For 14 crystals of space group I-4, the shear modulus and Poisson's ratio were calculated with PBEsol, using VASP. The results are given in the following table. The column for the mean atomic mass was determined by the formula of each compound, not by the calculations.

| crystal | shear modulus (GPa) | mean atomic mass (u) | Poisson's ratio |
|---|---|---|---|
| BPO4 | 59.33 | 18 | 0.11 |
| ScAl2GaN4 | 77.84 | 28 | 0.31 |
| AlGaS5 | 28.33 | 37 | 0.15 |
| MgCdSi2P4 | 36.32 | 40 | 0.30 |
| Ga4InN5 | 92.35 | 46 | 0.28 |
| BaSrW2O8 | 28.12 | 60 | 0.32 |
| Cd2SiSnP4 | 34.27 | 62 | 0.30 |
| CaMgGaAgSe4 | 8.80 | 70 | 0.41 |
| AlGaCdSe4 | 20.28 | 75 | 0.27 |
| BaLiAgGeSe4 | 16.55 | 80 | 0.32 |
| GaInCdSe4 | 18.54 | 88 | 0.27 |
| LiGa2AgTe4 | 14.99 | 96 | 0.33 |
| In2CdTe4 | 14.32 | 122 | 0.27 |
| GaCuHg2Te4 | 18.98 | 131 | 0.33 |

Of the crystals in the table, Ga4InN5 had the highest shear modulus, at 92.35 GPa, and CaMgGaAgSe4 the lowest, at 8.80 GPa. A tendency was apparent for the mean atomic mass to be lower in crystals whose shear modulus was higher. An exception to this tendency was GaCuHg2Te4: its shear modulus was higher than that of CaMgGaAgSe4 (18.98 GPa against 8.80 GPa), yet its mean atomic mass was higher (131 u against 70 u). Separating the 3 crystals that contain silver from the others gave a mean shear modulus of 13.45 GPa for the former and 38.97 GPa for the latter.